The band gap, density and volume per atom listed here for 8 crystals that contain oxygen are calculated values (RPBE+D3, VASP). The mean atomic mass follows directly from each formula and is not an output of the calculations.

```
crystal           structure  band gap (eV)  density (g/cm³)  volume per atom (Å³)  mean atomic mass (u)
BaSnO3     cubic perovskite            0.3              6.8                 14.82                 60.81
SrSnO3     cubic perovskite            0.9              6.0                 14.07                 50.87
In2O3                   R-3            1.1              6.6                 14.07                 55.53
AlInO3                   R3            2.3              5.7                 11.15                 37.96
Al2GaInO6                R3            3.0              5.2                 10.59                 33.45
LaAlO3     cubic perovskite            3.6              6.4                 11.06                 42.78
SiGeO4                   C2            3.9              2.9                 15.86                 27.45
SiO2                 rutile            5.2              4.2                  8.00                 20.03
```

The highest density belongs to BaSnO3, at 6.8 g/cm³, and the lowest density to SiGeO4, at 2.9 g/cm³. A higher mean atomic mass generally goes with a higher density here, though not in every case. The tendency fails for SrSnO3 compared with LaAlO3. Its mean atomic mass is higher (50.87 u against 42.78 u), but its density is lower (6.0 g/cm³ against 6.4 g/cm³). SrSnO3 has the heavier atoms but is still the less dense of the two, because its atoms take up more room: 14.07 Å³ per atom against 11.06 Å³ for LaAlO3.

Expect RPBE+D3 band gaps to be smaller than measured band gaps, as is usual for this method.